## Calculated band gap and longitudinal speed of sound of crystals of three elements

This brief covers 11 crystals of three elements. Their band gap and longitudinal speed of sound, as listed in the table, were calculated with PBE+D3(BJ) in Quantum ESPRESSO.

| crystal | band gap (eV) | longitudinal speed of sound (km/s) |
|---|---|---|
| Cs2HgSe (Heusler) | 1.724 | 2.1 |
| RbCdBr3 (cubic perovskite) | 0.780 | 3.2 |
| Ca2LiTl (Heusler) | 0.000 | 3.6 |
| Ca2LiIn (Heusler) | 0.000 | 4.4 |
| Zn3SeS2 (C222) | 1.157 | 5.1 |
| Ga2AsP (P-4m2) | 1.068 | 5.4 |
| Na2MgF4 (I4/mmm) | 5.872 | 6.1 |
| GaBP2 (R3m) | 0.373 | 7.6 |
| Al2PN (R3m) | 0.000 | 8.3 |
| Li2MgO2 (P-3m1) | 5.286 | 9.3 |
| B2PN (Cm) | 0.000 | 10.9 |

Among the crystals listed, B2PN has the highest longitudinal speed of sound (10.9 km/s) and Cs2HgSe the lowest (2.1 km/s). The longitudinal speed of sound and the band gap of these crystals do not appear to be related in any systematic way. Averaged over the 4 crystals that contain phosphorus, the longitudinal speed of sound is 8.1 km/s. For the remaining crystals the mean is 4.8 km/s.